We calculated the Young's modulus, minimum optical phonon frequency, volume per atom and Debye temperature of 11 crystals that contain cobalt with EAM in LAMMPS 22 Jul 2025, and the table collects the results.

| crystal | structure | Young's modulus (GPa) | min. optical phonon at Γ (cm⁻¹) | volume per atom (Å³) | elastic Debye temperature (K) |
|---|---|---|---|---|---|
| CoAgAu2 | Pmm2 | 104.2 | 66 | 15.519 | 213.19 |
| Co2CuAg | Cm | 108.7 | 98 | 13.096 | 296.17 |
| Fe2CoPd | Cmmm | 135.9 | 83 | 12.523 | 336.89 |
| Co3Ni2Ag | P-3m1 | 126.7 | 45 | 12.301 | 330.26 |
| Co2Ni6Pd3Pt | Pmm2 | 153.6 | 76 | 12.298 | 328.23 |
| Fe3Co3Pt2 | Pmmm | 115.7 | 90 | 11.870 | 265.53 |
| Co3Ni3Pt2 | P4mm | 165.7 | 92 | 11.649 | 317.13 |
| CoCu3 | Cu3Au type | 146.3 | 179 | 11.639 | 367.87 |
| CoNi3Cu4 | R3m | 179.1 | 49 | 11.367 | 411.97 |
| CoNi2Cu | P4mm | 195.0 | 145 | 11.171 | 431.36 |
| FeCo2Ni | P-6m2 | 152.6 | 85 | 11.149 | 383.22 |

A larger volume per atom tends to go with a lower Young's modulus in this table. The tendency does not hold for Fe2CoPd and Fe3Co3Pt2. Although Fe2CoPd has the larger volume per atom, 12.523 Å³ compared with 11.870 Å³, its Young's modulus of 135.9 GPa is higher than the 115.7 GPa of Fe3Co3Pt2. The 3 crystals that contain silver have a mean volume per atom of 13.639 Å³, the others one of 11.708 Å³.